**Density, mean nearest-neighbour distance, band gap and formation energy for a set of crystals of space group Imm2 that contain tellurium**

Calculations with LDA in VASP gave the density, mean nearest-neighbour distance, band gap and formation energy of 12 crystals of space group Imm2 that contain tellurium, which are listed in the table.

| crystal | density (g/cm³) | mean nearest-neighbour distance (Å) | band gap (eV) | formation energy (eV/atom) |
|---|---|---|---|---|
| WMo2TeO12 | 5.367 | 1.85 | 1.14 | -2.04 |
| Sc2GeTe3S | 5.336 | 2.72 | 0.00 | -0.93 |
| Zn3TeSeS | 5.383 | 2.41 | 1.07 | -0.61 |
| MgZn2Te3 | 5.160 | 2.63 | 1.55 | -0.53 |
| Cd3TeSeS | 5.686 | 2.60 | 0.39 | -0.50 |
| Zn3Be2Te4Se | 5.618 | 2.47 | 1.55 | -0.41 |
| Zn3Pb2Te4Se | 6.290 | 2.70 | 0.00 | -0.26 |
| ZnHg2Te3 | 7.521 | 2.67 | 0.00 | -0.22 |
| CdHg4Te5 | 7.690 | 2.79 | 0.00 | -0.18 |
| Hg3TeSeS | 8.097 | 2.62 | 0.00 | -0.17 |
| BeHg4Te5 | 7.808 | 2.64 | 0.00 | -0.16 |
| GeBi2Te2Se2 | 7.301 | 2.77 | 0.00 | -0.12 |

In most pairs of crystals, the one with the larger band gap had the smaller mean nearest-neighbour distance. MgZn2Te3 and Zn3TeSeS did not fit this. The band gap of MgZn2Te3 was larger (1.55 eV against 1.07 eV), but its mean nearest-neighbour distance, 2.63 Å, was larger than the 2.41 Å of Zn3TeSeS.

At the two ends of the range of mean nearest-neighbour distance stood CdHg4Te5 with 2.79 Å and WMo2TeO12 with 1.85 Å. The series Zn3TeSeS 2.41 Å, Cd3TeSeS 2.60 Å, Hg3TeSeS 2.62 Å differed in only one element, taken from successive rows of one group, and its mean nearest-neighbour distance increased step by step. LDA usually underestimates band gaps compared with measurement, and the values here were calculated with it. Since LDA usually underestimates volumes slightly, the densities it gives are usually slightly too high. These calculations did not show whether all of these crystals can be made, and some of them exist only on paper.